## Crystals that contain nitrogen: elastic constant C33 and volume per atom

For 10 crystals that contain nitrogen, the elastic constant C33 and volume per atom given here were computed at the PET-OMAD-S level using UPET 0.3.1.

\begin{tabular}{lrrr}
\hline
crystal & structure & C33 (GPa) & volume per atom (Å³) \\
\hline
Ti2MoN3 & P-3m1 & 405.5 & 9.5 \\
YSc2InN4 & I-4m2 & 330.4 & 12.3 \\
AlIn4As3N2 & R3m & 153.8 & 21.5 \\
Ga6PN5 & P3m1 & 313.7 & 12.6 \\
HfTiTaN3 & P-3m1 & 389.9 & 10.4 \\
Y2ScGaN4 & R3m & 347.9 & 12.2 \\
CdGeN2 & P3m1 & 315.6 & 13.4 \\
NbMo3N4 & P-3m1 & 703.3 & 10.0 \\
ScAl2Ga3N6 & P3m1 & 328.0 & 11.5 \\
TiPbN2 & P4/nmm & 218.0 & 14.0 \\
\hline
\end{tabular}

In general, the elastic constant C33 falls as the volume per atom rises, though not in every case. One departure concerns YSc2InN4 and ScAl2Ga3N6. The volume per atom is 12.3 Å³ for YSc2InN4 and 11.5 Å³ for ScAl2Ga3N6, while the elastic constant C33 is 330.4 GPa and 328.0 GPa respectively, so the elastic constant C33 of YSc2InN4 is higher despite the larger volume per atom.

Whether all of these crystals can actually be made is not shown by such calculations, and some are known only on paper.